Crystals that contain zinc: minimum direct gaps

Here are 11 crystals that contain zinc. The columns show minimum direct gaps. These are calculated values. The method is PBEsol+U, and the program is VASP 6.6.1. The crystal structures were relaxed beforehand with PBE. The mean atomic mass is not a calculated result. It follows from the formula.

| crystal | mean atomic mass (u) | minimum direct gap (eV) |
|---|---|---|
| ScZnGaO4 (R3m) | 34.9 | 2.65 |
| ZnAlGaO4 (R3m) | 32.3 | 2.27 |
| La4ZnHgSe8 (I-4) | 103.8 | 1.41 |
| MgZnCd2O4 (P3m1) | 47.3 | 0.44 |
| Mg3Zn2O5 (R-3m) | 28.4 | 3.02 |
| Zn3Cd2Te3Se2 (R3m) | 96.2 | 0.17 |
| Zn2GeSnO6 (R3) | 41.8 | 2.02 |
| ZnSn2O5 (Cmcm) | 47.8 | 1.34 |
| ZnSiN2 (P3m1) | 30.4 | 0.95 |
| MgZn3S4 (R-3m) | 43.6 | 0.69 |
| MgZnF4 (P-42_1m) | 27.6 | 5.23 |

The top value of the minimum direct gap belongs to MgZnF4: 5.23 eV. The bottom value belongs to Zn3Cd2Te3Se2: 0.17 eV. The minimum direct gap tends to go against the mean atomic mass. Crystals whose mean atomic mass is higher mostly have a minimum direct gap that is smaller. An exception is La4ZnHgSe8 compared with MgZnCd2O4. Its mean atomic mass is higher: 103.8 u versus 47.3 u. Its minimum direct gap is larger: 1.41 eV versus 0.44 eV.